A survey of defect formation energy and maximum gap near the Fermi level in germanium interstitials

This table gathers the defect formation energy and maximum gap near the Fermi level of 9 germanium interstitials, all computed at the PBE level with GPAW.

| crystal | crystal structure | defect | defect formation energy (eV) | max. gap near the Fermi level (eV) |
|---|---|---|---|---|
| GeC | wurtzite | Ge interstitial, cell of 49 atoms | 10.8 | 1.012 |
| Si3Ge3N8 | P-6 | Ge interstitial, cell of 29 atoms | 5.2 | 2.665 |
| Si7Ge | P-43m | Ge interstitial, cell of 33 atoms | 3.8 | 0.413 |
| Si5Ge | I-4m2 | Ge interstitial, cell of 31 atoms | 3.7 | 0.499 |
| Si5Ge7 | Cm | Ge interstitial, cell of 37 atoms | 3.6 | 0.370 |
| Si3Ge5 | P-43m | Ge interstitial, cell of 33 atoms | 3.6 | 0.258 |
| SiGe | zinc blende | Ge interstitial, cell of 55 atoms | 3.3 | 0.338 |
| ZnGeAs2 | I-42d | Ge interstitial, cell of 33 atoms | 2.7 | 0.218 |
| Ca2Ge | I4/mmm | Ge interstitial, +1.5% biaxial strain in the (001) plane, cell of 25 atoms | 2.0 | 0.273 |

Crystals with a higher defect formation energy tend, on the whole, to have a larger maximum gap near the Fermi level as well. The trend fails for the Ge interstitial in Si3Ge5 against the Ge interstitial in SiGe: the Ge interstitial in Si3Ge5 leads in defect formation energy (3.6 eV against 3.3 eV), but its maximum gap near the Fermi level is smaller (0.258 eV against 0.338 eV). Of all the entries, the Ge interstitial in Si3Ge3N8 shows the largest maximum gap near the Fermi level and the Ge interstitial in ZnGeAs2 the smallest: 2.665 eV against 0.218 eV.